The values in this table come from MACE-MPA-0 calculations in MACE and cover the Debye temperature, bulk modulus and volume per atom of 16 crystals that contain antimony.

```
crystal        structure  elastic Debye temperature (K)  bulk modulus (GPa)  volume per atom (Å³)
SrTaZn4Sb4          P2/m                          186.5                61.7                 23.02
GaInSb2           Pmn2_1                          205.9                44.4                 32.80
AlGa2In2Sb5           Cm                          214.8                45.6                 32.16
Y2BiSb            P4/mmm                          231.4                55.0                 31.01
CaZn2SbAs           P3m1                          234.0                48.5                 23.88
AlSb3P4             Pmm2                          238.1                44.2                 22.84
Ga2In2SbAs2P        Pmm2                          246.7                53.5                 27.29
AlGa3Sb3As           R3m                          248.4                50.8                 28.31
ZnSiSbAs      I2_12_12_1                          256.1                59.8                 25.19
Ga3InSbAs2P         Pmm2                          267.4                57.9                 25.81
Al3GaSbAs3          Pmm2                          306.4                66.7                 24.91
Ga6In2SbAsP6          P1                          322.5                69.8                 23.64
BaSrSb4O12          P2/m                          382.9                85.3                 15.74
Ba2AlSbO6          Fm-3m                          493.9               143.8                 13.16
Li3Ni2SbO6          C2/c                          521.1               103.6                  9.98
B12SbP               R3m                          867.4               185.8                  9.80
```

A higher bulk modulus tends to go with a higher Debye temperature in this table. Counter to this tendency, the Debye temperature of SrTaZn4Sb4 (186.5 K) is lower than that of AlSb3P4 (238.1 K), even though the bulk modulus of SrTaZn4Sb4 is higher (61.7 GPa vs 44.2 GPa). These results do not establish that every crystal listed can be synthesised. Some are known only as calculated structures.